### Minimum direct gap and effective electron mass of crystals of two elements

Here we look at 6 crystals of two elements. For each one, MGGAC calculations in VASP gave the minimum direct gap and effective electron mass shown in the table. All structures had first been relaxed with a separate method, r2SCAN+D3(BJ).

| crystal | minimum direct gap (eV) | electron mass (mₑ) |
|---|---|---|
| SO2 (Aea2) | 3.85 | 2.4 |
| SeO2 (Aea2) | 2.43 | 1.3 |
| GeF4 (C2/c) | 7.02 | 0.7 |
| SiF4 (C2/c) | 9.51 | 0.6 |
| SnF4 (C2/c) | 4.62 | 0.5 |
| PbF4 (C2/c) | 2.58 | 0.5 |

SiF4 has the largest minimum direct gap, 9.51 eV, and SeO2 the smallest, 2.43 eV. Compare the minimum direct gap and effective electron mass columns: no clear pattern links them. A series in which one element moves down its group shows the minimum direct gap decreasing at every step: SiF4 9.51 eV, GeF4 7.02 eV, SnF4 4.62 eV, PbF4 2.58 eV.